The following 8 crystals of space group P6_3/mmc are listed with their densities of states near the Fermi level, as calculated in Quantum ESPRESSO with PBE. The crystal structures were relaxed beforehand with r2SCAN. Mean atomic masses are taken from the formulas, not from the calculations.

| crystal | DOS within 0.2 eV of the Fermi level (states/eV per atom) | mean atomic mass (u) |
|---|---|---|
| La2In | 1.60 | 130.88 |
| Al3Ag | 0.44 | 47.20 |
| NbN | 0.64 | 53.46 |
| NbAs | 0.60 | 83.91 |
| La | 1.66 | 138.91 |
| NbC | 0.22 | 52.46 |
| Al3Ir | 0.24 | 68.29 |
| NbP | 0.72 | 61.94 |

La has the highest density of states near the Fermi level in the table (1.66 states/eV per atom), NbC the lowest (0.22 states/eV per atom). The table shows a tendency toward a higher density of states near the Fermi level in crystals with a higher mean atomic mass. One exception: NbAs, with mean atomic mass 83.91 u, has a density of states near the Fermi level of 0.60 states/eV per atom, while NbP, with mean atomic mass 61.94 u, has 0.72 states/eV per atom. So NbAs has the higher mean atomic mass but its density of states near the Fermi level is lower. The series NbN 0.64 states/eV per atom, NbP 0.72 states/eV per atom, NbAs 0.60 states/eV per atom replaces one element by the next below it in its group. The density of states near the Fermi level rises at some steps and falls at others.